Point defects in crystals that contain bromine: distance to the site's neighbours and change in volume per atom

The table lists the distance to the site's neighbours and change in volume per atom of 17 point defects in crystals that contain bromine, calculated with PBE+D3(BJ) in GPAW.

```
crystal     crystal structure                                                                defect  mean distance to neighbours (Å)  change in volume (%)
Ta2PdBr3N3                 Cm                                            Te-doped, cell of 27 atoms                            2.844                  0.38
IrRuBr6                 P-31m                                             I-doped, cell of 24 atoms                            2.659                  1.41
ZrBr3                P6_3/mcm                                                              16.7% Ti                            2.622                 −0.52
MgBr2               CdI2 type  Se-doped, −0.5% biaxial strain in the (0001) plane, cell of 27 atoms                            2.607                 −1.02
SiPBr                    Ima2                                            Te-doped, cell of 30 atoms                            2.583                 −0.69
InBrO                    Pmmn                                                                 25% S                            2.578                 −2.43
PdBr2                    C2/c                                                              12.5% Te                            2.557                 −6.25
TiPBr                    Pmmn                                            Nb-doped, cell of 24 atoms                            2.527                 −0.46
Ru2I3Br3                 Amm2                                                              8.33% Te                            2.525                 −0.58
NbSeSBr2                 C2/m                                            Sb-doped, cell of 30 atoms                            2.524                  1.71
GaSBr                    Pmmn                                            Se-doped, cell of 24 atoms                            2.496                 −2.08
Mg2IBr3                  P3m1                                                                 25% S                            2.489                 −2.85
NiIBr                     R3m                                            Cl-doped, cell of 24 atoms                            2.483                 −0.77
Cu2BrCl                P4_2cm                                            Ag-doped, cell of 32 atoms                            2.479                  1.38
TiBrN                    Pmmn                                                                 25% S                            2.447                 −2.42
Ru2Br5Cl                 Amm2                                                                  5% S                            2.209                 −0.55
BeBr2                    Ibam                                            Se-doped, cell of 30 atoms                            2.200                 −0.94
```

The change in volume per atom does not follow the distance to the site's neighbours in any clear way for these crystals.